On the density and maximum atomic spin moment of crystals of space group Cmmm

We calculated the density and maximum atomic spin moment of 9 crystals of space group Cmmm with r2SCAN in VASP 6.6.1. The table reports the results.

| crystal | density (g/cm³) | max. spin moment of an atom (μB) |
|---|---|---|
| Mn2AlB2 | 5.917 | 0.5 |
| Ta2CuO6 | 8.335 | 0.7 |
| La3TiAl2O9 | 6.472 | 0.7 |
| Nb3MoO8 | 5.921 | 2.0 |
| FeW | 14.488 | 2.5 |
| InFe5 | 8.210 | 2.9 |
| Fe4Co3Pd | 8.712 | 3.1 |
| BaMn3O4 | 4.939 | 4.1 |
| La3Al2FeO9 | 6.606 | 4.1 |

Of all crystals in the table, FeW has the highest density, at 14.488 g/cm³. The lowest density belongs to BaMn3O4, at 4.939 g/cm³. The maximum atomic spin moment and the density show no clear relation in this table.